### Calculated band gaps of crystals that contain zinc

In the table that follows, 11 crystals that contain zinc are listed together with their band gaps, as calculated with PBE0@PBE in GPAW 26.7.0. Relaxation of the crystal structures had been carried out with PBEsol before the present calculations were made. The mean atomic mass given in the table is not a result of the calculations but follows directly from the formula.

| crystal | structure | band gap (eV) | mean atomic mass (u) |
|---|---|---|---|
| Mg2ZnO3 | P2_1/m | 5.7 | 27 |
| MgZn3O4 | Cm | 3.9 | 36 |
| SrZnO2 | Pnma | 4.6 | 46 |
| ZnS | zinc blende | 4.1 | 49 |
| Zn3WN4 | Pmn2_1 | 4.6 | 55 |
| MgZnCd2S4 | P222_1 | 3.6 | 55 |
| Mg3Zn6Cd3Se4S8 | Cm | 3.2 | 57 |
| Zn5CdSe2S4 | Cm | 3.2 | 60 |
| ZnBeTeSe | R3m | 2.7 | 70 |
| Zn3CdTe2S2 | Amm2 | 2.1 | 78 |
| Zn2TeSe | P-4m2 | 2.6 | 84 |

The band gap and the mean atomic mass are broadly related in the opposite sense, a larger band gap usually going with a lower mean atomic mass. An exception is provided by Zn3WN4 and MgZn3O4. The band gap is larger for Zn3WN4, at 4.6 eV compared with 3.9 eV, yet the mean atomic mass of Zn3WN4 is higher, at 55 u compared with 36 u. The calculations do not establish that every one of these crystals can be made, and a number of them exist only on paper.